Calculated mean nearest-neighbour distance and density of states near the Fermi level of crystals that contain silver

Using VASP and r2SCAN, we calculated the mean nearest-neighbour distance and density of states near the Fermi level for 8 crystals that contain silver, and the table shows the results.

| crystal | mean nearest-neighbour distance (Å) | DOS within 0.2 eV of the Fermi level (states/eV per atom) |
|---|---|---|
| MgZnAg6 (P4/mmm) | 2.8559 | 0.3 |
| AlCu2Ag2 (Immm) | 2.6480 | 0.3 |
| AgAu2Sn (P4/mmm) | 2.8494 | 0.3 |
| InAg (WC type) | 2.9589 | 0.3 |
| CuAg3Sn2 (Immm) | 2.8049 | 0.3 |
| Ag2PdSn (Pmmn) | 2.8164 | 0.3 |
| CoAg (NiAs type) | 2.6896 | 0.5 |
| La2TlCdAg4 (P4/mmm) | 3.1110 | 0.7 |

Whatever the density of states near the Fermi level, the mean nearest-neighbour distance seems to go its own way in this table. No crystal in the table exceeds the mean nearest-neighbour distance of La2TlCdAg4, at 3.1110 Å, and none falls below that of AlCu2Ag2, at 2.6480 Å.